**The ionisation energy and band gap of films that contain gallium**

This section treats 7 films that contain gallium. The table gives their ionisation energy and band gap, each computed with PBE+D4 in CP2K. Before these calculations, we relax the crystal structures with PBEsol.

```
crystal	crystal structure	film	ionisation energy (eV)	band gap (eV)
GaInSb2(11-20)	R3m	8.9 Å	4.5	0.7
AlGa4As5(100)	I-4	9.0 Å	4.9	0.8
Ga2AsP(11-20)	P3m1	7.8 Å	5.3	1.6
Al3Ga2SbAs4(11-20)	R3m	4.1 Å	5.4	1.7
GaN(10-10)	wurtzite	5.5 Å	5.7	1.9
GaAlN2(11-20)	P3m1	9.4 Å	5.8	2.4
AlGaPN(11-20)	P3m1	3.5 Å	5.7	2.5
```

Crystals with a higher ionisation energy mostly have a larger band gap as well. One exception concerns GaAlN2(11-20) and AlGaPN(11-20): GaAlN2(11-20) has the higher ionisation energy, 5.8 eV compared with 5.7 eV, but its band gap, 2.4 eV, is smaller than the 2.5 eV of AlGaPN(11-20). A mean ionisation energy of 5.7 eV characterizes the 3 crystals that contain nitrogen, compared with 5.0 eV for the others.